### Crystals of space group Pnnm that contain carbon, calculated lattice parameter a and density of states near the Fermi level

Logged here are 9 crystals of space group Pnnm that contain carbon with their lattice parameter a and density of states near the Fermi level, computed at the PBEsol level using VASP 6.6.1. The mean atomic mass is not a calculated result. It follows directly from the formula.

```
crystal  a (Å)  mean atomic mass (u)  DOS within 0.2 eV of the Fermi level (states/eV per atom)
SnC       5.87                 65.36                                                      0.103
Ta2C      4.89                124.64                                                      0.288
Hf2CN     5.45                 95.75                                                      0.323
Zr2CN     5.51                 52.12                                                      0.377
Ti2CN     5.07                 30.44                                                      0.451
Nb2C      4.90                 65.94                                                      0.459
W2C       4.68                126.56                                                      0.501
Mo2C      4.68                 67.97                                                      0.561
Fe2C      4.25                 41.23                                                      0.817
```

For lattice parameter a, the extremes are SnC at 5.87 Å and Fe2C at 4.25 Å, the former being the largest and the latter the smallest in the set. On the whole, crystals with a larger lattice parameter a have a lower density of states near the Fermi level. The tendency is not without exceptions. Compare Zr2CN and Ta2C. Although Zr2CN has the larger lattice parameter a (5.51 Å, with 4.89 Å for Ta2C), its density of states near the Fermi level is higher, at 0.377 states/eV per atom against 0.288 states/eV per atom. Splitting the table, the 3 crystals that contain nitrogen average 5.34 Å in lattice parameter a, and the rest average 4.88 Å. Replacing one element by its heavier neighbour in the same group does not shift the lattice parameter a consistently one way, as Ti2CN 5.07 Å, Zr2CN 5.51 Å, Hf2CN 5.45 Å shows.